Using RPBE calculations run in GPAW 26.7.0, the minimum direct gaps were determined for 12 crystals of two elements. The results are shown below. The crystal structures were not relaxed with the method used for the properties but, in a preceding step, with r2SCAN. Unlike the other columns, the mean atomic mass does not come from the calculations. It is fixed by the formula of each crystal.

\begin{tabular}{lrrr}
\hline
crystal & structure & mean atomic mass (u) & minimum direct gap (eV) \\
\hline
SnBr2 & rutile & 93 & 1.86 \\
Y2O3 & P-3m1 & 45 & 4.66 \\
Sn3N4 & I-43d & 59 & 0.30 \\
InS & Pnnm & 73 & 1.86 \\
Si11Sn & Pmm2 & 36 & 0.37 \\
PbSe & rock salt & 143 & 0.42 \\
Ta2O5 & Cmmm & 63 & 2.88 \\
PbBr2 & rutile & 122 & 2.79 \\
Sn3N4 & P31c & 59 & 0.40 \\
HfSe2 & P2\_1/c & 112 & 0.95 \\
TiO2 & P3\_221 & 27 & 3.56 \\
GaAs & wurtzite & 72 & 0.62 \\
\hline
\end{tabular}

Of the crystals listed, Y2O3 has the largest minimum direct gap (4.66 eV), while the smallest minimum direct gap belongs to Sn3N4 (I-43d) (0.30 eV). No clear relation between the minimum direct gap and the mean atomic mass is apparent in this table. Separating the table into the 3 crystals that contain oxygen and the rest gives mean values of the minimum direct gap of 3.70 eV and 1.06 eV respectively.